# Calculated density of states near the Fermi level and defect formation energy of point defects in crystals that contain sulfur

All the values in the table below come from calculations, not measurements: PBE+D3(BJ) in VASP was used to work out the density of states near the Fermi level and defect formation energy of 7 point defects in crystals that contain sulfur.

```
crystal    crystal structure                                              defect  DOS within 0.4 eV of the Fermi level (states/eV per atom)  defect formation energy (eV)
NbMoS4                 P-6m2          S vacancy (next to 3 Mo), cell of 23 atoms                                                        0.5                           3.5
TaPt3Se7S               P3m1          Pt vacancy (site 3 of 3), cell of 35 atoms                                                        0.5                           3.0
ReMoTeS3                P3m1                   Re interstitial, cell of 25 atoms                                                        0.3                           2.9
Pd2Te2SeS               P3m1  Se-on-Pd antisite (next to 6 Te), cell of 36 atoms                                                        0.5                           1.2
TaWSe2S2                P3m1                  W-on-Ta antisite, cell of 24 atoms                                                        0.3                           0.7
Sn2TeSeS2               P3m1    Se-on-S antisite (site 1 of 4), cell of 36 atoms                                                        0.3                           0.2
ZrHfTe2S2               P3m1                 Hf-on-Zr antisite, cell of 24 atoms                                                        0.2                           0.1
```

Broadly speaking, where the defect formation energy is higher, the density of states near the Fermi level is higher as well. Compare the Re interstitial in ReMoTeS3 with the Se-on-Pd antisite in Pd2Te2SeS. Although the Re interstitial in ReMoTeS3 has the higher defect formation energy of the two (2.9 eV and 1.2 eV), its density of states near the Fermi level of 0.3 states/eV per atom is lower than the 0.5 states/eV per atom of the Se-on-Pd antisite in Pd2Te2SeS. The defect formation energy ranges from 0.1 eV for the Hf-on-Zr antisite in ZrHfTe2S2 up to 3.5 eV for the S vacancy in NbMoS4. Averaged over the 4 crystals that contain tellurium, the defect formation energy is 1.1 eV, compared with 2.4 eV for the remaining crystals. Each defect is neutral, and its energy is given for atoms exchanged with the pure elements.